### Densities of states near the Fermi level across crystals of space group P6_3/mmc

AM05 calculations in VASP gave the densities of states near the Fermi level listed here for 10 crystals of space group P6_3/mmc. Relaxation of the structures was done earlier with r2SCAN, not with the method used here. Unlike the other columns, the mean atomic mass is taken from the formula.

```
crystal  mean atomic mass (u)  DOS within 0.2 eV of the Fermi level (states/eV per atom)
Ti2AlC                   33.7                                                       0.34
MoN                      55.0                                                       0.39
Hf2TlC                  143.3                                                       0.25
Hf2InC                  121.0                                                       0.25
Ti2AlN                   34.2                                                       0.46
Cr2AlN                   36.2                                                       1.13
V2AlN                    35.7                                                       0.67
Ti3C2                    33.5                                                       0.36
Hf2PbC                  144.0                                                       0.38
NaSb                     72.4                                                       0.72
```

The mean atomic mass says little about the density of states near the Fermi level in this set of crystals.